## The change in volume per atom, distance to the site's neighbours and density of states near the Fermi level of point defects in crystals that contain nickel from calculation

For 9 point defects in crystals that contain nickel, the change in volume per atom, distance to the site's neighbours and density of states near the Fermi level listed in the table are results of calculations carried out with GPAW at the r2SCAN level.

| crystal | crystal structure | defect | change in volume (%) | mean distance to neighbours (Å) | DOS within 0.4 eV of the Fermi level (states/eV per atom) |
|---|---|---|---|---|---|
| Ti3NiSi4 | Pmc2_1 | 16.7% Ta | 0.274 | 2.66 | 0.493 |
| CoNiTe2 | P-3m1 | 16.7% Sb | −0.984 | 2.61 | 0.664 |
| CoNi2PdSi4 | Pm | 25% Pt | 3.502 | 2.43 | 0.270 |
| Ni2B | I4/mcm | 25% Ga | 10.290 | 2.29 | 0.674 |
| NiPdSi2 | Pmm2 | 25% C | −2.132 | 2.54 | 0.312 |
| NiSi | P2_13 | 25% Ga | 1.787 | 2.44 | 0.294 |
| Co2NiSi6 | P-3m1 | 16.7% In | 9.850 | 2.59 | 0.307 |
| AlNi | CsCl type | 25% Ga | 0.398 | 2.48 | 0.446 |
| In3Ni2Au2Sn3 | P3m1 | 16.7% Ga | −1.224 | 2.85 | 0.335 |

On the whole, the distance to the site's neighbours and the change in volume per atom move in opposite directions: where the distance to the site's neighbours is larger, the change in volume per atom is usually smaller. One pair that goes against it is Ti3NiSi4 with 16.7% Ta and NiPdSi2 with 25% C. Although Ti3NiSi4 with 16.7% Ta has the larger distance to the site's neighbours, 2.66 Å compared with 2.54 Å, its change in volume per atom of 0.274 % is larger than the −2.132 % of NiPdSi2 with 25% C. Likewise, Co2NiSi6 with 16.7% In has a larger distance to the site's neighbours than NiSi with 25% Ga, with 2.59 Å against 2.44 Å, but its change in volume per atom of 9.850 % is nonetheless larger than that of NiSi with 25% Ga, which is 1.787 %. The largest distance to the site's neighbours in the set belongs to In3Ni2Au2Sn3 with 16.7% Ga (2.85 Å), and the smallest to Ni2B with 25% Ga (2.29 Å).